### Defect formation energy, maximum shift of a host atom and outward shift of the neighbours of point defects in crystals that contain aluminium

Table of defect formation energy, maximum shift of a host atom and outward shift of the neighbours for 14 point defects in crystals that contain aluminium. The calculations were done in VASP with PBE.

| crystal | crystal structure | defect | defect formation energy (eV) | max. shift of a host atom (Å) | mean outward shift of neighbours (Å) |
|---|---|---|---|---|---|
| LiAlO2 | R-3m | Li vacancy, cell of 63 atoms | 4.81 | 0.1 | 0.05 |
| AlBPN | P3m1 | N vacancy, −1% biaxial strain in the (0001) plane, cell of 35 atoms | 4.52 | 0.1 | 0.00 |
| AlP | zinc blende | Al vacancy, cell of 53 atoms | 3.68 | 0.0 | 0.00 |
| Al3SbAs2 | P3m1 | Sb vacancy (site 2 of 2), cell of 35 atoms | 2.73 | 0.6 | -0.24 |
| AlInAsP | Pm | In-on-As antisite (site 2 of 3), cell of 24 atoms | 2.68 | 0.2 | 0.15 |
| CaAl2InAs | P3m1 | As-on-Ca antisite, cell of 30 atoms | 2.57 | 0.3 | -0.12 |
| Al3SbP2 | Cc | Sb-on-Al antisite (site 1 of 3), cell of 36 atoms | 2.41 | 0.4 | 0.25 |
| Al3CuPt | P3m1 | Al-on-Cu antisite, cell of 30 atoms | 1.29 | 0.1 | 0.06 |
| AlGaAsN | P3m1 | As-on-Ga antisite (4-fold site), cell of 32 atoms | 1.18 | 0.8 | 0.50 |
| SrAl4 | I4/mmm | Al vacancy (4-fold site), cell of 24 atoms | 0.75 | 0.3 | -0.26 |
| AlGa4InSb6 | P3m1 | Al-on-Ga antisite (site 3 of 4), cell of 36 atoms | 0.00 | 0.0 | 0.00 |
| AlInCdTe4 | I-4 | Al-on-In antisite, cell of 35 atoms | -0.25 | 0.2 | -0.18 |
| AlRhRu | I4mm | Rh-on-Ru antisite, cell of 27 atoms | -0.67 | 0.1 | 0.02 |
| AlIn3O6 | R3 | Al-on-In antisite (site 2 of 3), cell of 40 atoms | -3.04 | 0.2 | -0.18 |

Sorting by defect formation energy leaves the outward shift of the neighbours column without any clear trend. With defect formation energy values of 2.73 eV and 2.68 eV, the Sb vacancy in Al3SbAs2 and the In-on-As antisite in AlInAsP are almost level, yet their outward shifts of the neighbours differ clearly (-0.24 Å against 0.15 Å).

The defects are neutral, and their energies are for atoms exchanged with the pure elements.